Formation energy, density of states near the Fermi level and volume per atom of crystals of two elements

Using VASP 6.6.1 at the PBEsol level, we calculated the formation energy, density of states near the Fermi level and volume per atom of 13 crystals of two elements. The values are listed below. Note the mean atomic mass column: it comes straight from the formula rather than from the calculations.

| crystal | formation energy (eV/atom) | mean atomic mass (u) | DOS within 0.2 eV of the Fermi level (states/eV per atom) | volume per atom (Å³) |
|---|---|---|---|---|
| WP2 (Cmc2_1) | −0.4789 | 81.93 | 0.181 | 14.49 |
| Ta2B (CdI2 type) | −0.3711 | 124.24 | 0.699 | 14.28 |
| LiCd7 (P-6m2) | −0.0509 | 99.23 | 0.284 | 20.11 |
| AgPd (Pm) | −0.0416 | 107.15 | 0.540 | 15.48 |
| AuSn3 (I4/mmm) | 0.0073 | 138.28 | 0.464 | 23.64 |
| Ge7Sn (P-43m) | 0.0293 | 78.39 | 0.040 | 24.26 |
| Au3Hg2 (C2/m) | 0.0462 | 198.42 | 0.275 | 18.47 |
| SnP (WC type) | 0.0890 | 74.84 | 0.393 | 21.11 |
| Ni4Ru5 (I4/mmm) | 0.1174 | 82.24 | 1.139 | 12.14 |
| Ni3Ru (Cu3Au type) | 0.1525 | 69.29 | 1.768 | 11.14 |
| GaSi (rock salt) | 0.2534 | 48.90 | 0.416 | 17.25 |
| WMo4 (R-3m) | 0.3867 | 113.53 | 0.832 | 15.82 |
| Ru4N3 (I4/mmm) | 0.4935 | 63.76 | 0.997 | 10.40 |

The volume per atom ranges from 10.40 Å³ for Ru4N3 to 24.26 Å³ for Ge7Sn. The density of states near the Fermi level and the volume per atom broadly move in opposite directions. A crystal with a higher density of states near the Fermi level will usually have a smaller volume per atom, though not always.

Compare AuSn3 with WP2: AuSn3 has the higher density of states near the Fermi level (0.464 states/eV per atom against 0.181 states/eV per atom) but the larger volume per atom (23.64 Å³ against 14.49 Å³). Averaged over the 3 crystals that contain tin, the volume per atom is 23.00 Å³. The remaining crystals average 14.96 Å³.